## Results for crystals of space group Cm that contain phosphorus: longitudinal speed of sound and estimated Vickers hardness

This report covers 11 crystals of space group Cm that contain phosphorus. For each of them I calculated the longitudinal speed of sound and estimated Vickers hardness with PET-MAD-S 1.6 in UPET 0.3.1, and the table gives the values.

\begin{tabular}{lrr}
\hline
crystal & longitudinal speed of sound (km/s) & estimated Vickers hardness (GPa) \\
\hline
In4SbAsP2 & 4.1 & 3.79 \\
In4SbP2N & 4.4 & 4.54 \\
In8AsP7 & 4.6 & 4.38 \\
Al4In2SbAs3P2 & 5.1 & 5.11 \\
In6PN5 & 5.3 & 7.04 \\
Al2InAsP2 & 5.7 & 5.79 \\
Al5GaSbAs3P2 & 5.7 & 5.95 \\
Al4As3P & 6.1 & 6.29 \\
Al5In2AsP6 & 6.2 & 6.10 \\
Al3Ga2InP6 & 6.3 & 6.70 \\
Al3GaPN3 & 8.7 & 13.40 \\
\hline
\end{tabular}

The longitudinal speed of sound ranges from 4.1 km/s for In4SbAsP2 to 8.7 km/s for Al3GaPN3. As far as I can see, the estimated Vickers hardness tends to follow the longitudinal speed of sound: where the longitudinal speed of sound is higher, the estimated Vickers hardness is usually higher too. The trend does not hold for Al5In2AsP6 and In6PN5. Although the longitudinal speed of sound of Al5In2AsP6 is higher (6.2 km/s compared with 5.3 km/s), its estimated Vickers hardness of 6.10 GPa is lower than the 7.04 GPa of In6PN5.